Using UPET at the PET-OMat-S level, I obtained the density, longitudinal speed of sound and Young's modulus for 13 crystals that contain cobalt, as tabulated below.

| crystal | structure | density (g/cm³) | longitudinal speed of sound (km/s) | Young's modulus (GPa) |
|---|---|---|---|---|
| Co2CuAg3Sn2 | P-4m2 | 9.537 | 3.724 | 67.8 |
| CoCu2Ag | P2/m | 9.264 | 4.574 | 126.5 |
| CoCu | P4/mmm | 8.915 | 5.185 | 140.5 |
| Co2NiPdSi4 | P1 | 6.918 | 6.335 | 174.8 |
| AlCoCu | I4mm | 6.927 | 5.914 | 176.4 |
| Fe6CoNi2Pd2Pt | Cm | 10.101 | 4.993 | 189.4 |
| LiFe3Co3Si4 | R3m | 6.054 | 6.889 | 214.6 |
| MnFeCoNi9 | Amm2 | 8.742 | 5.856 | 234.7 |
| Co3IrSi4 | R3 | 8.594 | 6.358 | 252.1 |
| Al8CoPtRh4Ru2 | I4mm | 8.366 | 6.185 | 253.5 |
| Mn2GaCo4Si | P4/nmm | 8.075 | 6.424 | 257.5 |
| Co2Ni2Ru | R-3m | 9.617 | 5.885 | 268.0 |
| Mn2FeCo | Pmm2 | 8.970 | 6.285 | 316.1 |

At the upper end of the density values lies Fe6CoNi2Pd2Pt with 10.101 g/cm³. At the lower end lies LiFe3Co3Si4 with 6.054 g/cm³. Crystals with a higher density tend to have a lower longitudinal speed of sound. An exception: Co3IrSi4 has a higher density than AlCoCu (8.594 g/cm³ against 6.927 g/cm³), yet its longitudinal speed of sound of 6.358 km/s is higher than the 5.914 km/s of AlCoCu. Fe6CoNi2Pd2Pt and Co2CuAg3Sn2 form a further counterexample. Here Fe6CoNi2Pd2Pt has the higher density, 10.101 g/cm³ compared with 9.537 g/cm³ for Co2CuAg3Sn2, whereas its longitudinal speed of sound, 4.993 km/s, is higher than the 3.724 km/s found for Co2CuAg3Sn2.